For 17 crystals that contain aluminium, the table gives the volume per atom and density. These are calculated values, obtained with PBE in VASP 6.6.1.

<table>
<tr><th>crystal</th><th>structure</th><th>volume per atom (Å³)</th><th>density (g/cm³)</th></tr>
<tr><td>Sc2AlGaIn2N6</td><td>Pm</td><td>11.25</td><td>6.2</td></tr>
<tr><td>AlGaIn6P8</td><td>Amm2</td><td>20.53</td><td>5.2</td></tr>
<tr><td>AlGaInH9</td><td>P3m1</td><td>11.65</td><td>2.6</td></tr>
<tr><td>Al2GaInP2N2</td><td>Pm</td><td>16.59</td><td>4.1</td></tr>
<tr><td>TaAlO4</td><td>Cmc2_1</td><td>12.25</td><td>6.1</td></tr>
<tr><td>AlGa3As3P</td><td>Cm</td><td>22.94</td><td>4.5</td></tr>
<tr><td>Al2CdPd</td><td>Heusler</td><td>16.82</td><td>6.7</td></tr>
<tr><td>Al3Ag</td><td>P6_3/mmc</td><td>18.50</td><td>4.2</td></tr>
<tr><td>LuZrNbAl</td><td>Pmm2</td><td>21.24</td><td>7.5</td></tr>
<tr><td>YAlGe</td><td>I4_1md</td><td>21.09</td><td>4.9</td></tr>
<tr><td>Al2Ga3InAs6</td><td>Cm</td><td>24.61</td><td>4.7</td></tr>
<tr><td>Sc2TiAlO6</td><td>R32</td><td>11.88</td><td>3.6</td></tr>
<tr><td>AlCuPtRu2</td><td>I4mm</td><td>13.74</td><td>11.8</td></tr>
<tr><td>AlAgTeSe</td><td>Cc</td><td>28.24</td><td>5.0</td></tr>
<tr><td>AlIn3P4</td><td>P3m1</td><td>24.94</td><td>4.1</td></tr>
<tr><td>Al4GaInN6</td><td>Pm</td><td>11.64</td><td>4.5</td></tr>
<tr><td>Al2GaInSiO8</td><td>Cm</td><td>10.75</td><td>4.7</td></tr>
</table>

The density and the volume per atom do not show any clear connection across these crystals. Mean atomic mass divided by volume per atom gives the density. In units of u and Å³ this has to be multiplied by 1.6605 to come out in g/cm³. In this table, AlCuPtRu2 has the highest density, at 11.8 g/cm³, and AlGaInH9 the lowest, at 2.6 g/cm³. With PBE, expect volumes slightly above the measured values and therefore densities slightly below them.